**Computed change in volume per atom, substitution energy and distance to the site's neighbours of point defects in crystals that contain chromium**

This table gives the change in volume per atom, substitution energy and distance to the site's neighbours of 11 point defects in crystals that contain chromium. Every value was computed with SevenNet-l3i5 using SevenNet.

```
crystal    crystal structure                      defect  change in volume (%)  substitution energy (eV)  mean distance to neighbours (Å)
TiCrC2                  R-3m   N-doped, cell of 28 atoms                  -0.2                    -1.546                           2.0967
CrCuS2                   R3m  Pd-doped, cell of 28 atoms                   0.6                     0.261                           2.4262
CrNiAs                 P-62m  Pb-doped, cell of 27 atoms                   1.9                     1.936                           2.5725
Cr2WMoN4                P3m1  Ti-doped, cell of 32 atoms                  -0.3                    -2.822                           2.2069
Cr4AlCuS8              F-43m  Sn-doped, cell of 28 atoms                   2.9                     1.415                           2.5952
CrIr3             Cu3Au type  Mo-doped, cell of 32 atoms                   0.8                     0.244                           2.7441
CrSi2                 I4/mmm  Re-doped, cell of 27 atoms                   1.5                     0.812                           2.5520
TiCr2            cubic Laves  Ta-doped, cell of 24 atoms                   0.7                     0.149                           2.8911
Cr4AlGaC2              P-6m2  Cd-doped, cell of 32 atoms                   1.4                     1.058                           2.8110
CrMo3N4                P-3m1  Al-doped, cell of 32 atoms                  -0.1                    -0.880                           2.0762
Cr2CuSe4              spinel  In-doped, cell of 28 atoms                   4.3                    -0.474                           2.5999
```

Across the table, substitution energy mostly increases along with change in volume per atom, so a larger change in volume per atom tends to mean a higher substitution energy. For In-doped Cr2CuSe4 (change in volume per atom 4.3 %, substitution energy -0.474 eV) and Cd-doped Cr4AlGaC2 (change in volume per atom 1.4 %, substitution energy 1.058 eV), the tendency fails: the larger change in volume per atom belongs to In-doped Cr2CuSe4, yet its substitution energy is lower. Pb-doped CrNiAs has the highest substitution energy in the table, at 1.936 eV, and Ti-doped Cr2WMoN4 the lowest, at -2.822 eV. Each defect is neutral, and its energy assumes atoms exchanged with the pure elements.